We calculated the density and formation energy of 12 crystals that contain silver. The method was PBEsol. The calculations ran in GPAW 26.7.0. Unlike the other values, the mean atomic mass is fixed by the formula.

```
crystal       structure  density (g/cm³)  mean atomic mass (u)  formation energy (eV/atom)
In2Ag2Au3Bi3       C2/m            11.66                   166                        0.01
InAg6Pb          P4/mmm            10.92                   121                        0.01
CoAgAu2Sn4         P2/m            10.42                   129                       −0.13
Ni2AgSn            Pmm2            10.01                    86                       −0.02
InAg5BiO6          P312             8.42                    74                       −0.63
InAgO3              R3m             7.02                    54                       −0.72
Li2AgSn2       I4_1/amd             5.81                    72                       −0.35
Al9CuAgIr          P4mm             5.54                    51                       −0.15
MnIn2AgSe4        I-42m             5.43                    89                       −0.31
KAgO             I4/mmm             4.19                    54                       −0.80
CsKAgSbCl6     P4_2/mmc             3.49                    61                       −1.28
K2AgCl3           P-3m1             3.12                    49                       −1.45
```

The formation energy and the density tend to rise together. There may be exceptions. An exception is Al9CuAgIr. Its formation energy of −0.15 eV/atom is higher than the −0.63 eV/atom of InAg5BiO6. Its density of 5.54 g/cm³ is lower than the 8.42 g/cm³ of InAg5BiO6.

No crystal in the table has a density above that of In2Ag2Au3Bi3, which is 11.66 g/cm³. No crystal has one below that of K2AgCl3, which is 3.12 g/cm³. Group the crystals by whether they contain potassium. There are 3 that do, with a mean density of 3.60 g/cm³. The others have a mean density of 8.36 g/cm³.